Listed below are 9 crystals of space group Cmmm. Their densities of states near the Fermi level were calculated in Quantum ESPRESSO 7.5 with WC. Before these calculations, all structures were relaxed with r2SCAN. Unlike the other columns, mean atomic mass follows directly from the formula.

```
crystal   DOS within 0.2 eV of the Fermi level (states/eV per atom)  mean atomic mass (u)
TiTa3C4                                                       0.320                 79.85
Al3CuRu2                                                      0.320                 57.77
Ta3NbC4                                                       0.333                 85.47
RuSiO4                                                        0.392                 32.19
RuWO4                                                         0.472                 58.15
In3Ni2Pd                                                      0.507                 94.71
NbVO4                                                         0.658                 34.64
Pd2PbO3                                                       0.658                 78.01
Al3RhRu2                                                      0.664                 64.33
```

Similar mean atomic mass, different density of states near the Fermi level: Al3CuRu2 has 57.77 u and 0.320 states/eV per atom, RuWO4 has 58.15 u and 0.472 states/eV per atom. Density of states near the Fermi level shows no clear dependence on mean atomic mass among these crystals.